This table covers 8 crystals of space group Pna2_1. For each crystal it gives the lattice parameter c, mean nearest-neighbour distance and lattice parameter b. The values come from calculations with SevenNet-l3i5 in SevenNet 0.13.0.

| crystal | c (Å) | mean nearest-neighbour distance (Å) | b (Å) |
|---|---|---|---|
| LiAlO2 | 4.9599 | 1.83 | 6.34 |
| MgGeP2 | 6.4970 | 2.39 | 8.14 |
| SiO2 | 5.0975 | 1.62 | 7.14 |
| MgSiN2 | 5.0346 | 1.84 | 6.49 |
| LiInS2 | 6.5742 | 2.47 | 8.18 |
| MgSiAs2 | 6.6273 | 2.44 | 8.39 |
| MgSiP2 | 6.3730 | 2.33 | 8.05 |
| InAgS2 | 6.8252 | 2.52 | 8.35 |

Crystals with a larger mean nearest-neighbour distance mostly have a larger lattice parameter c as well. Compare LiAlO2 with SiO2. LiAlO2 has a mean nearest-neighbour distance of 1.83 Å, SiO2 one of 1.62 Å. Still, LiAlO2 has a smaller lattice parameter c, with 4.9599 Å against 5.0975 Å. No crystal in the table has a mean nearest-neighbour distance above that of InAgS2, which is 2.52 Å. No crystal has one below that of SiO2, which is 1.62 Å.